Calculations with PBEsol, carried out in GPAW 26.7.0, gave the density of states near the Fermi level and defect formation energy of 7 point defects in crystals that contain tungsten shown in the table.

| crystal | crystal structure | defect | DOS within 0.4 eV of the Fermi level (states/eV per atom) | defect formation energy (eV) |
|---|---|---|---|---|
| NbWMo | P3m1 | W vacancy, cell of 26 atoms | 0.672 | 4.193 |
| W | bcc | W interstitial, cell of 33 atoms | 0.555 | 12.617 |
| WP | WC type | P interstitial, cell of 37 atoms | 0.410 | 5.359 |
| ZrTiWSi6 | P2 | Si vacancy (next to 9 Si, 1 Ti, 1 W and 3 Zr), cell of 35 atoms | 0.367 | 2.662 |
| W3MoSi8 | P2/m | Si vacancy (site 1 of 4), cell of 23 atoms | 0.364 | 3.057 |
| CrWB8 | C2/m | B vacancy (site 3 of 4), cell of 29 atoms | 0.240 | 2.423 |
| W3Si4Ge2 | Fmm2 | W vacancy (next to 2 Ge and 8 Si), cell of 26 atoms | 0.186 | 2.969 |

The density of states near the Fermi level tended to be higher where the defect formation energy was higher, with some exceptions. The trend was broken by the W interstitial in W and the W vacancy in NbWMo: although the defect formation energy was higher for the W interstitial in W (12.617 eV) than for the W vacancy in NbWMo (4.193 eV), the density of states near the Fermi level of the W interstitial in W was lower, at 0.555 states/eV per atom against 0.672 states/eV per atom.